# Change in volume per atom, gap between filled and empty levels and distance to the site's neighbours computed for point defects in crystals that contain titanium

For 11 point defects in crystals that contain titanium I have put together the change in volume per atom, gap between filled and empty levels and distance to the site's neighbours below. None of these numbers are measured. They come from PBEsol calculations run in VASP.

```
crystal     crystal structure                      defect  change in volume (%)  gap between filled and empty levels (eV)  mean distance to neighbours (Å)
Sr3HfTi2O9               Cmmm  Ni-doped, cell of 30 atoms                -2.048                                     0.478                             1.90
TiC               zinc blende                     12.5% N                -1.344                                     0.000                             2.00
Mg3Ti2O7               Cmc2_1                       25% V                -0.885                                     0.020                             1.93
Mg2TiGeO6                  R3  Al-doped, cell of 40 atoms                -0.723                                     0.000                             1.93
Zr2HfTiO8                 I-4  Fe-doped, cell of 48 atoms                -0.239                                     0.735                             1.77
TiZnO3                   C2/m  Mg-doped, cell of 30 atoms                -0.117                                     3.121                             2.11
Ti2CdSnO6                  R3  Sb-doped, cell of 40 atoms                 0.969                                     0.000                             2.38
Ba2ZrTiO6                P4mm  Hf-doped, cell of 40 atoms                 1.083                                     2.468                             2.05
PbTiO3                   P4mm  Ga-doped, cell of 30 atoms                 1.654                                     0.429                             2.55
Mg4TiSiO8                P3m1                     12.5% F                 1.796                                     0.000                             2.01
Ti3Ga                P6_3/mmc  Pb-doped, cell of 24 atoms                 2.505                                     0.000                             2.89
```

There is no clear pattern linking the distance to the site's neighbours to the gap between filled and empty levels in these data.